A survey of crystals of space group P-43m that contain sulfur by calculated bulk modulus, band gap, volume per atom and elastic constant C11

In what follows, 6 crystals of space group P-43m that contain sulfur are compared by their bulk modulus, band gap, volume per atom and elastic constant C11, all calculated with r2SCAN in the unnamed plane-wave code.

```
crystal	bulk modulus (GPa)	band gap (eV)	volume per atom (Å³)	C11 (GPa)
Cu4SO	95.7	1.46	15.8	102
BeCu3S4	92.7	0.00	16.5	124
FeCu3S4	43.7	0.00	18.9	81
Li3CrS4	12.7	0.00	25.6	32
Li3VS4	12.7	2.18	26.1	33
Li3NbS4	11.6	3.12	27.9	32
```

As a rule, the elastic constant C11 tends to be higher where the bulk modulus is higher. Against this tendency, Cu4SO has a higher bulk modulus than BeCu3S4 (95.7 GPa against 92.7 GPa) but a lower elastic constant C11 (102 GPa against 124 GPa). Among the 3 crystals that contain copper, the mean elastic constant C11 is 102 GPa, compared with 32 GPa for the remaining ones.